The calculations covered 12 crystals that contain indium. They were done in CP2K with optB88-vdW. The table records the mean nearest-neighbour distance, density and Young's modulus for each.

```
crystal     structure  mean nearest-neighbour distance (Å)  density (g/cm³)  Young's modulus (GPa)
AlInAsP          P3m1                                2.504            4.113                  84.87
AlInSbAs         P3m1                                2.593            4.679                  64.36
AlIn2Sb2P       I-4m2                                2.669            4.726                  62.54
AlGaInSb3        P3m1                                2.735            4.895                  59.95
AlIn2Sb2As      I-4m2                                2.713            4.929                  58.33
ScInN2           P3m1                                2.126            5.096                 125.01
InSe              R3m                                2.699            5.215                  35.24
InCuTe2         I-42d                                2.692            5.634                  46.33
YAlInN3          P3m1                                2.260            6.189                 189.59
YIn         CsCl type                                3.256            6.367                  53.60
InN         rock salt                                2.368            8.055                 237.98
InNi        CsCl type                                2.740            9.102                  97.76
```

A larger mean nearest-neighbour distance generally went with a lower Young's modulus. This was a tendency, not a strict rule. An exception appeared with InNi. Its mean nearest-neighbour distance of 2.740 Å exceeded the 2.692 Å of InCuTe2. Its Young's modulus of 97.76 GPa was nonetheless higher than that of InCuTe2, which was 46.33 GPa. InN had the highest Young's modulus in the table, 237.98 GPa. InSe had the lowest, 35.24 GPa.